# Crystals of space group Fmm2, formation energy and band gap

For 7 crystals of space group Fmm2 I calculated the formation energy and band gap with r2SCAN, using GPAW. The results are in the table below. The mean atomic mass needs no calculation and follows directly from each formula.

```
crystal      mean atomic mass (u)  formation energy (eV/atom)  band gap (eV)
Au12Pb3Sb                  194.19                      -0.009            0.0
TiSi3O8                     21.68                      -2.960            4.7
HfSi3O8                     32.56                      -3.017            5.5
ZrSi3O8                     25.29                      -3.021            5.4
Au12Sn3Sb                  177.60                       0.009            0.0
ZnIn2Te2Se2                101.17                      -0.619            0.8
TaNbV2Ni12                  67.50                      -0.250            0.0
```

Down the group, the band gap rises each time: TiSi3O8 4.7 eV, ZrSi3O8 5.4 eV, HfSi3O8 5.5 eV. I see a general tendency for a larger band gap to go with a lower formation energy. One case against the trend: for HfSi3O8 the band gap is 5.5 eV and the formation energy is -3.017 eV/atom, for ZrSi3O8 the band gap is 5.4 eV and the formation energy is -3.021 eV/atom. The larger band gap here comes with the higher formation energy. For the crystals that contain oxygen, 3 in all, the band gap averages 5.2 eV. For the remaining ones it averages 0.2 eV.